# Elastic constant C11, Poisson's ratio and shear modulus of crystals of space group R32 that contain oxygen

For 11 crystals of space group R32 that contain oxygen, the elastic constant C11, Poisson's ratio and shear modulus listed here come from calculations with PBEsol, carried out in the unnamed code.

| crystal | C11 (GPa) | Poisson's ratio | shear modulus (GPa) |
|---|---|---|---|
| AlGaO3 | 421.33 | 0.2797 | 119.58 |
| AlInO3 | 353.99 | 0.3059 | 89.56 |
| ScGaO3 | 338.51 | 0.3164 | 83.96 |
| GaInO3 | 324.29 | 0.3255 | 74.94 |
| YAlO3 | 322.16 | 0.3127 | 77.88 |
| ScInO3 | 294.66 | 0.3256 | 69.95 |
| YScO3 | 294.59 | 0.3096 | 71.56 |
| YGaO3 | 290.54 | 0.3349 | 64.27 |
| MgSnO3 | 273.42 | 0.2831 | 79.75 |
| CdSnO3 | 242.58 | 0.3557 | 48.86 |
| BaSc2B2O7 | 115.45 | 0.4005 | 16.05 |

The Poisson's ratio and the shear modulus tend to pull in opposite directions: where the Poisson's ratio is higher, the shear modulus is usually lower. The comparison between ScGaO3 and YScO3 breaks the pattern. The Poisson's ratio is 0.3164 for ScGaO3 and 0.3096 for YScO3, but the shear modulus of ScGaO3, 83.96 GPa, is higher than the 71.56 GPa found for YScO3. Of all the crystals listed, BaSc2B2O7 has the highest Poisson's ratio, namely 0.4005, and AlGaO3 the lowest, namely 0.2797. Among the 3 entries that contain aluminium, the mean Poisson's ratio is 0.2994, while for the others it is 0.3314.